The table lists the mean nearest-neighbour distance and density of 9 crystals of space group Pm, calculated with PBE in CP2K 2026.2. Mean atomic masses come from the chemical formulas, not from the calculations. Such calculations leave open whether all of these crystals can be made. Several are known only on paper.

| crystal | mean nearest-neighbour distance (Å) | mean atomic mass (u) | density (g/cm³) |
|---|---|---|---|
| Al4Pt3Ir | 2.539 | 110.7 | 11.922 |
| Ni2Ru2Si3Ge | 2.369 | 59.6 | 7.399 |
| AlGaIn2As4 | 2.537 | 78.3 | 4.855 |
| ScAl2InN4 | 1.957 | 33.7 | 4.389 |
| HfCoNi2Si4 | 2.339 | 58.4 | 7.274 |
| Co2Ni2SiGe | 2.331 | 56.0 | 8.184 |
| Ni3PdSi3Ge | 2.347 | 54.9 | 6.782 |
| Ti3MoSi3Ge | 2.497 | 49.6 | 5.463 |
| HfTaPd2Si4 | 2.539 | 85.6 | 8.831 |

- A higher density mostly goes with a higher mean atomic mass.
- Co2Ni2SiGe has a higher density than AlGaIn2As4 (8.184 g/cm³ against 4.855 g/cm³). Its mean atomic mass, at 56.0 u, is nevertheless lower than the 78.3 u of AlGaIn2As4.
- Density equals the mean atomic mass divided by the volume per atom. For AlGaIn2As4 the volume per atom is 26.766 Å³, against 11.362 Å³ for Co2Ni2SiGe, which outweighs its heavier atoms and makes AlGaIn2As4 the less dense crystal.
- The highest density is found for Al4Pt3Ir and the lowest for ScAl2InN4, with 11.922 g/cm³ and 4.389 g/cm³.